The table below lists 14 crystals of space group P3m1 with their formation energy, density and mean nearest-neighbour distance. All of these values come from LAK calculations run in VASP.

```
crystal   formation energy (eV/atom)  density (g/cm³)  mean nearest-neighbour distance (Å)
Si3Sn                         0.1986             3.49                                2.438
Mn2TeSe                      −0.7591             4.33                                2.647
SiGe3                         0.0472             4.41                                2.456
InB2PN2                      −0.1265             4.73                                1.679
SiGeSn2                       0.1354             4.77                                2.665
YScAlN3                      −1.5947             4.83                                2.234
GaBSbP                       −0.1051             4.83                                2.177
GaInSb2                      −0.2776             5.22                                2.770
YScGaN3                      −1.2923             5.63                                2.268
YScInN3                      −1.2858             6.08                                2.341
GaInN2                       −0.3623             6.33                                2.016
LaYIn2O6                     −2.7792             6.55                                2.287
HfTi4VN6                     −1.6713             6.99                                2.145
Zr2HfCN2                     −1.6074             8.88                                2.300
```

The formation energy and the density mostly pull in opposite directions here. Where the formation energy is higher, the density is usually lower. Not every pair fits. For GaBSbP the formation energy is −0.1051 eV/atom and for Mn2TeSe it is −0.7591 eV/atom, so GaBSbP is ahead there. Its density, however, is higher: 4.83 g/cm³ for GaBSbP, 4.33 g/cm³ for Mn2TeSe. If you scan the density column, the top value belongs to Zr2HfCN2 with 8.88 g/cm³ and the bottom value to Si3Sn with 3.49 g/cm³. YScAlN3 and Zr2HfCN2 have nearly the same formation energy, −1.5947 eV/atom and −1.6074 eV/atom, but their density differs clearly: 4.83 g/cm³ against 8.88 g/cm³.